**Density and mean nearest-neighbour distance across crystals that contain carbon**

We calculate the density and mean nearest-neighbour distance of 8 crystals that contain carbon with PET-MAD-S 1.6+D3(BJ), using UPET 0.3.1, and collect the results below. We take the mean atomic mass from the formula. It is not a calculation result.

| crystal | structure | mean atomic mass (u) | density (g/cm³) | mean nearest-neighbour distance (Å) |
|---|---|---|---|---|
| GePbC2 | P-4m2 | 76.0 | 8.5 | 2.079 |
| H4C8N | P-1 | 8.8 | 1.4 | 1.169 |
| GePbC2 | P3m1 | 76.0 | 8.4 | 2.046 |
| Si2CN4 | Aea2 | 17.7 | 2.3 | 1.487 |
| SnC | P3m1 | 65.4 | 6.8 | 2.177 |
| GeC | P6_3mc | 42.3 | 6.0 | 1.971 |
| HfC | zinc blende | 95.3 | 10.1 | 2.169 |
| HgH4C3NCl2 | P-1 | 29.6 | 3.6 | 1.488 |

In general, where the mean nearest-neighbour distance is larger, the density is higher too. Compare SnC and GePbC2 (P-4m2). The mean nearest-neighbour distance of SnC is larger, 2.177 Å against 2.079 Å, yet its density of 6.8 g/cm³ is lower than the 8.5 g/cm³ of GePbC2 (P-4m2). At 2.177 Å, the mean nearest-neighbour distance of SnC is the largest in the set. H4C8N has the smallest, 1.169 Å.